### Crystals of space group R-3m that contain ruthenium: mean nearest-neighbour distance, formation energy and density

For 12 crystals of space group R-3m that contain ruthenium, the table gives the mean nearest-neighbour distance, formation energy and density as calculated with PBEsol in Quantum ESPRESSO.

```
crystal	mean nearest-neighbour distance (Å)	formation energy (eV/atom)	density (g/cm³)
RuWN2	2.14	0.2905	13.348
CoRu	2.55	0.2134	11.123
NiRu	2.51	0.1721	10.978
Cu4Ru	2.52	0.1328	9.932
RhRu4	2.64	0.0843	12.577
IrRu	2.66	-0.0050	17.779
Al4NiRu	2.46	-0.3379	4.720
Co3Ru2Si10	2.32	-0.4644	5.461
Al4CoNiRu2	2.50	-0.6637	7.204
Al4NiPtRu2	2.51	-0.7713	9.021
ZrRuN2	2.17	-0.9103	8.851
Li4NiRu3O8	2.06	-1.3152	5.986
```

The highest formation energy belongs to RuWN2 (0.2905 eV/atom), the lowest formation energy to Li4NiRu3O8 (−1.3152 eV/atom). In most cases, a crystal whose formation energy is higher also has a higher density.

An exception: Al4NiRu, with a higher formation energy than ZrRuN2 (−0.3379 eV/atom against −0.9103 eV/atom), has a density of 4.720 g/cm³, which is lower than the 8.851 g/cm³ of ZrRuN2. Of the crystals in the table, 5 contain nickel. Their mean formation energy is −0.5832 eV/atom, against −0.0941 eV/atom for the remaining ones.